For 13 point defects in crystals that contain nickel, we calculated the gap between filled and empty levels and maximum atomic spin moment with r2SCAN+rVV10 in the unnamed code, and the results are collected in the table below.

| crystal | crystal structure | defect | gap between filled and empty levels (eV) | max. spin moment of an atom (μB) |
|---|---|---|---|---|
| KNiF3 | cubic perovskite | F vacancy, cell of 39 atoms | 0.205 | 1.674 |
| MgNiO3 | R-3 | H interstitial, cell of 41 atoms | 1.024 | 0.847 |
| Ni2SiO4 | spinel | F-doped, cell of 28 atoms | 0.910 | 1.694 |
| MnNiF6 | R-3 | Mg-doped, cell of 32 atoms | 0.000 | 2.637 |
| Y2ZnNiO6 | R-3 | Al-doped, cell of 40 atoms | 0.000 | 0.370 |
| Ta2NiO6 | P4_2/mnm | Al-doped, cell of 36 atoms | 0.000 | 1.556 |
| NiO | rock salt | 6.25% Au | 0.000 | 1.701 |
| ScNiSb | half-Heusler | Sb vacancy, cell of 47 atoms | 0.000 | 0.053 |
| NiO2 | P-3m1 | F interstitial, cell of 28 atoms | 0.239 | 0.269 |
| GeNi2O4 | spinel | H-doped, cell of 28 atoms | 1.084 | 1.681 |
| MnNiHO3 | Cmc2_1 | Ag-doped, cell of 24 atoms | 0.234 | 3.356 |
| TiNiO3 | R-3 | 25% Fe | 0.325 | 3.479 |
| NiWO4 | P2/c | Ni vacancy, cell of 23 atoms | 0.000 | 1.432 |

Although their maximum atomic spin moments are almost equal, 1.701 μB for NiO with 6.25% Au and 1.681 μB for H-doped GeNi2O4, the gaps between filled and empty levels differ markedly: 0.000 eV against 1.084 eV. Comparing the maximum atomic spin moment with the gap between filled and empty levels across the table reveals no clear trend.